**Calculated mean nearest-neighbour distance, shear modulus and minimum optical phonon frequency of crystals that contain mercury**

Here we collect the mean nearest-neighbour distance, shear modulus and minimum optical phonon frequency of 15 crystals that contain mercury. The values come from calculations with Stillinger-Weber, run in LAMMPS 22 Jul 2025. Unlike the other columns, the mean atomic mass is not computed. It is fixed by the formula.

```
crystal,structure,mean nearest-neighbour distance (Å),mean atomic mass (u),shear modulus (GPa),min. optical phonon at Γ (cm⁻¹)
CdHg2Te3,C222,2.7987,149,16.1,48
Hg4Te2SeS,Pmm2,2.6356,146,16.0,41
Hg6Te3SeS2,P31m,2.6195,144,16.2,44
Hg3TeSeS,Imm2,2.6210,140,17.1,50
Cd5Hg2Te6Se,Imm2,2.7481,129,19.2,30
Cd4HgTe5,Imm2,2.8020,129,18.7,40
Hg2SeS,Pmc2_1,2.5617,128,21.3,48
CdHg2Se3,C222,2.6256,125,22.5,58
CdHg2Se2S,Cmc2_1,2.5651,117,24.6,55
Cd7HgTe2Se6,Amm2,2.6445,107,25.8,53
Cd4HgSe5,Cm,2.6205,105,28.4,60
CdHg2S3,C222,2.5307,102,29.5,70
ZnHg2SeS2,Cm,2.4421,102,23.5,60
Cd4HgS5,P3m1,2.5274,81,37.6,25
Zn5Hg3S8,P3m1,2.3708,74,27.6,24
```

- The shear modulus and the mean atomic mass tend to move in opposite directions. A higher shear modulus usually goes with a lower mean atomic mass.
- Cd7HgTe2Se6 and ZnHg2SeS2 go against this trend. Cd7HgTe2Se6 has the higher shear modulus of the two, 25.8 GPa against 23.5 GPa. Yet its mean atomic mass is higher: 107 u against 102 u.
- Among these crystals, 7 contain tellurium. Their mean shear modulus is 18.4 GPa. For the rest it is 26.9 GPa.